# Calculated density and mean nearest-neighbour distance of crystals of space group P-62m

The entries of the following table give the density and mean nearest-neighbour distance of 8 crystals of space group P-62m, as computed with r2SCAN in GPAW. Of the quantities in the table, the mean atomic mass is the one that follows from the formula rather than from a calculation.

```
crystal      mean atomic mass (u)  density (g/cm³)  mean nearest-neighbour distance (Å)
CaAgGe                      73.53              5.7                                 2.85
Ti3Co3Si2Pb                 64.86              7.5                                 2.39
NaO                         19.49              2.6                                 1.94
V10Si3Sn3                   59.36              6.6                                 2.48
Si                          28.09              3.3                                 2.61
Hf3P2S3                     86.70              7.4                                 2.56
Ti3Co3Si2Sn                 55.03              6.5                                 2.39
Ti3Co3Si2Ge                 49.91              6.4                                 2.41
```

The density ranges from 2.6 g/cm³ for NaO to 7.5 g/cm³ for Ti3Co3Si2Pb. On the whole, the mean atomic mass follows the density, with crystals of higher density mostly showing a higher mean atomic mass. A counterexample is provided by V10Si3Sn3, whose density of 6.6 g/cm³ is higher than the 5.7 g/cm³ of CaAgGe, while its mean atomic mass of 59.36 u is lower than that of CaAgGe, which is 73.53 u. Although the atoms of CaAgGe are heavier than those of V10Si3Sn3, CaAgGe is the less dense of the two. This is because its volume per atom is larger, 21.44 Å³ compared with 15.04 Å³, and density is mean atomic mass divided by volume per atom. The 3 crystals that contain titanium have a mean density of 6.8 g/cm³, while the mean for the remaining crystals is 5.1 g/cm³.